# Maximum atomic spin moment and defect formation energy of point defects in crystals that contain oxygen from calculation

In what follows, 13 point defects in crystals that contain oxygen are compared by their maximum atomic spin moment and defect formation energy, all calculated with r2SCAN in the unnamed plane-wave code.

```
crystal     crystal structure                                             defect  max. spin moment of an atom (μB)  defect formation energy (eV)
Zn2In2CdO6                R3m  Zn-on-In antisite (5-fold site), cell of 44 atoms                             0.707                         1.237
LuAsO4               I4_1/amd                       As vacancy, cell of 47 atoms                             0.293                         9.649
ScTaO4                   P2/c                       Sc vacancy, cell of 23 atoms                             0.797                        15.499
Zn2CdO3                Cmc2_1                       Cd vacancy, cell of 23 atoms                             0.483                         5.000
AlGaO3                     Cm         Ga vacancy (6-fold site), cell of 29 atoms                             0.625                        10.123
SrTiO3       cubic perovskite                   O interstitial, cell of 41 atoms                             1.184                         4.021
Y2Zr2O7                 Fd-3m                       Zr vacancy, cell of 43 atoms                             0.664                        16.791
Li2CuWMoO8                 P1         Li vacancy (site 2 of 2), cell of 25 atoms                             0.925                         4.923
MgCuO3                    R-3                        O vacancy, cell of 39 atoms                             0.738                         0.341
Cd6SnO8                 Fm-3m                   O interstitial, cell of 31 atoms                             0.000                         1.599
Mg2Zn5O7                  R3m         Zn vacancy (site 3 of 5), cell of 41 atoms                             0.356                         6.087
Mg2ZnCdO4                  Cm                       Zn vacancy, cell of 31 atoms                             0.451                         6.270
La3SO3                    R-3                  Cu interstitial, cell of 29 atoms                             0.208                         0.793
```

With 1.184 μB, the O interstitial in SrTiO3 has the largest maximum atomic spin moment in the table, and the O interstitial in Cd6SnO8 has the smallest, at 0.000 μB. In this table the maximum atomic spin moment and the defect formation energy show no clear relation.

The energies listed are for neutral defects, with atoms exchanged with the pure elements.